**Densities of states near the Fermi level of crystals that contain oxygen**

18 crystals that contain oxygen. Columns: densities of states near the Fermi level. Values calculated with r2SCAN, run in GPAW. The mean atomic mass needs no calculation and is given from the formula.

| crystal | mean atomic mass (u) | DOS within 0.2 eV of the Fermi level (states/eV per atom) |
|---|---|---|
| Sr2FeBiO6 (P4/mmm) | 53.61 | 0.10 |
| Ba2TaSbO6 (P4/mmm) | 67.34 | 0.11 |
| CdSnO2 (P4/nmm) | 65.78 | 0.17 |
| CrO2 (P4_2/mnm) | 28.00 | 0.17 |
| K2NbBiO6 (Pmm2) | 47.61 | 0.18 |
| TiVPb2O6 (P4/mmm) | 60.92 | 0.19 |
| VO2F (P4/mmm) | 25.48 | 0.25 |
| CdO (CsCl type) | 64.20 | 0.25 |
| TlMo2BiO6 (Pmm2) | 70.13 | 0.26 |
| Ta3NbO5 (Cm) | 79.53 | 0.30 |
| VAu3O4 (I-42m) | 88.23 | 0.32 |
| LaTiAl2O6 (P-3m1) | 33.67 | 0.33 |
| InHgO2 (P6_3/mmc) | 86.85 | 0.34 |
| LaSc2TiO6 (R3) | 37.27 | 0.60 |
| BaSrCo2O6 (P4/mmm) | 43.88 | 0.60 |
| Sr2LaZrO6 (Fm-3m) | 50.14 | 0.67 |
| Ag2O3 (Pn-3m) | 52.75 | 0.73 |
| Sr2LaTiO6 (Fm-3m) | 45.80 | 0.76 |

No clear relation between density of states near the Fermi level and mean atomic mass in this table. Mean density of states near the Fermi level: 0.59 states/eV per atom for the 4 crystals that contain lanthanum, 0.28 states/eV per atom for the others.

Whether every crystal listed here can be synthesized is not settled by calculations of this kind, and some are known only on paper.